For 10 crystals with the rutile structure, we calculated the mean nearest-neighbour distance and lattice parameter c with RPBE in SIESTA 5.4.2, and the results are listed in the table. Unlike the other columns, the mean atomic mass needs no calculation, since the formula alone fixes it.

```
crystal  mean nearest-neighbour distance (Å)  mean atomic mass (u)  c (Å)
IrO2                                   1.986                 74.74  3.197
RhO2                                   1.981                 44.97  3.135
RuO2                                   1.973                 44.36  3.139
Ti2N                                   2.095                 36.58  3.061
GeO2                                   1.930                 34.88  2.959
CoF2                                   2.069                 32.31  3.288
NiF2                                   2.066                 32.23  3.178
VF2                                    2.131                 29.65  3.335
TiO2                                   1.969                 26.62  2.986
SiO2                                   1.784                 20.03  2.709
```

If we sort the table by mean nearest-neighbour distance, VF2 comes out on top with 2.131 Å and SiO2 at the bottom with 1.784 Å. As a rule, the crystals with a larger lattice parameter c also have a larger mean nearest-neighbour distance, though the rule is not strict. The tendency does not hold everywhere. Take IrO2 and Ti2N: IrO2 has the larger lattice parameter c, 3.197 Å against 3.061 Å, but its mean nearest-neighbour distance of 1.986 Å is smaller than the 2.095 Å of Ti2N.